## Films with (11-20) faces that contain oxygen: mean nearest-neighbour distance and surface energy

This table gives 10 films with (11-20) faces that contain oxygen and their mean nearest-neighbour distance and surface energy. All values come from PET-MAD-S 1.6 calculations run in UPET.

| crystal | crystal structure | film | mean nearest-neighbour distance (Å) | surface energy (J/m²) |
|---|---|---|---|---|
| CoPtO2(11-20) | R-3m | 8.4 Å | 1.8921 | 2.1 |
| CoPdO2(11-20) | R-3m | 5.6 Å | 1.8715 | 2.0 |
| AlGaO3(11-20) | R-3 | 4.9 Å | 1.8268 | 1.8 |
| Al3GaO6(11-20) | R-3 | 9.7 Å | 1.7980 | 1.8 |
| ZnSnO3(11-20) | R3c | 8.0 Å | 1.9692 | 1.6 |
| AlInO3(11-20) | R3c | 7.8 Å | 1.8986 | 1.5 |
| CaZnO2(11-20) | R-3m | 8.0 Å | 2.1346 | 1.4 |
| MgZnO2(11-20) | P3m1 | 9.9 Å | 1.9244 | 1.3 |
| CoPdSeO(11-20) | R3m | 4.8 Å | 1.9947 | 0.8 |
| KSbO3(11-20) | R-3 | 5.4 Å | 2.0553 | 0.7 |

The mean nearest-neighbour distance of CaZnO2(11-20) is 2.1346 Å. This is the largest value in the table. The mean nearest-neighbour distance of Al3GaO6(11-20) is the smallest, at 1.7980 Å. The table shows a tendency. The larger the mean nearest-neighbour distance, the lower the surface energy, in most cases. CoPtO2(11-20) goes against this tendency when set beside Al3GaO6(11-20). Its mean nearest-neighbour distance is larger (1.8921 Å against 1.7980 Å). Its surface energy is higher (2.1 J/m² against 1.8 J/m²). CoPtO2(11-20) and AlInO3(11-20) have nearly the same mean nearest-neighbour distance, 1.8921 Å and 1.8986 Å. Their surface energy differs clearly, at 2.1 J/m² and 1.5 J/m².